Each of the 6 films that contain carbon below was calculated with LDA in GPAW 26.7.0, and the table gives the resulting band gap, electron affinity and ionisation energy. These values rest on structures relaxed earlier with PBEsol.

```
crystal,crystal structure,film,band gap (eV),electron affinity (eV),ionisation energy (eV)
Si6SnC(11-20),R3m,3.7 Å,0.2,4.626,4.8
In2CS(11-20),R3m,5.7 Å,0.4,4.569,4.9
TiSiC2(11-20),P3m1,4.9 Å,0.4,4.144,4.5
K2PtC2(11-20),–,"10 Å, K at the surface",0.6,2.029,2.6
Al2TeC(11-20),R3m,7.3 Å,0.8,4.120,4.9
SiC(110),zinc blende,"9.3 Å, H-capped",2.0,3.306,5.3
```

The electron affinity and the band gap tend to run against each other. A larger electron affinity usually comes with a smaller band gap. Al2TeC(11-20) and K2PtC2(11-20) go the other way. Although the electron affinity of Al2TeC(11-20) is larger (4.120 eV versus 2.029 eV), its band gap of 0.8 eV is larger than the 0.6 eV found for K2PtC2(11-20).